**Point defects in crystals that contain oxygen: computed distance to the site's neighbours and change in volume per atom**

This table holds 7 point defects in crystals that contain oxygen. Its columns give the distance to the site's neighbours and change in volume per atom. All values came from PBEsol calculations in VASP.

```
crystal,crystal structure,defect,mean distance to neighbours (Å),change in volume (%)
NbCuO3,R-3c,"Ti-doped, cell of 40 atoms",1.98,-0.95
MgZn4CdO6,P3m1,5.56% N,1.96,0.06
HfTiO4,Pmc2_1,"Ta-doped, cell of 24 atoms",1.92,0.54
TiO2,I4_1/amd,"10% Nb, −1% biaxial strain in the (001) plane",1.97,0.97
ZnCdO2,P3m1,"F-doped, cell of 32 atoms",2.21,1.23
ZrHfSi2O8,I-4m2,25% Ga,1.81,2.81
RuO2,rutile,6.25% Cl,2.20,3.85
```

Of all the crystals, F-doped ZnCdO2 reached the largest distance to the site's neighbours: 2.21 Å. ZrHfSi2O8 with 25% Ga had the smallest distance to the site's neighbours: 1.81 Å. No clear pattern connected distance to the site's neighbours with change in volume per atom among these crystals. The distance to the site's neighbours was almost equal for F-doped ZnCdO2 (2.21 Å) and RuO2 with 6.25% Cl (2.20 Å). The change in volume per atom was not: 1.23 % and 3.85 %.